The data set covers 14 crystals that contain niobium. For each of them the mean nearest-neighbour distance, shear modulus and bulk modulus were calculated in tblite 0.8.0 with GFN1-xTB, and the results are listed in the table.

| crystal | mean nearest-neighbour distance (Å) | shear modulus (GPa) | bulk modulus (GPa) |
|---|---|---|---|
| Nb7Au (Im-3m) | 2.8471 | 49.17 | 123 |
| NbW6 (C2/m) | 2.7657 | 143.04 | 295 |
| NbRu11 (R32) | 2.6788 | 139.58 | 210 |
| NbMo3Se8 (Pmm2) | 2.5582 | 20.69 | 47 |
| Nb2Mo2Se3S3 (Pm) | 2.5195 | 39.78 | 65 |
| Nb2Mo2SeS5 (Pm) | 2.5050 | 45.18 | 71 |
| ZrNbMo4S12 (Cm) | 2.4532 | 21.80 | 51 |
| NbMo2S6 (Cm) | 2.4400 | 22.78 | 50 |
| NbWMo2S8 (P-6m2) | 2.4384 | 21.71 | 56 |
| NbW2MoS8 (Pmm2) | 2.4122 | 27.27 | 56 |
| Ti2NbMoS8 (C2/m) | 2.3732 | 17.40 | 28 |
| NbRu3O8 (Cmmm) | 1.9449 | 62.69 | 150 |
| NbSi4C5 (I-4m2) | 1.9410 | 90.03 | 176 |
| NbSi5C6 (P3m1) | 1.9381 | 99.67 | 182 |

The bulk modulus is highest for NbW6, with 295 GPa, and lowest for Ti2NbMoS8, with 28 GPa. As a rule, though not without exceptions, the crystals whose shear modulus is higher are also those whose bulk modulus is higher. One departure from this trend is NbMo2S6: its shear modulus of 22.78 GPa is higher than that of NbWMo2S8 (21.71 GPa), yet its bulk modulus, 50 GPa, is lower than the 56 GPa of NbWMo2S8. Averaged over the 8 crystals that contain molybdenum, the bulk modulus is 53 GPa. For the remaining crystals the mean is 189 GPa.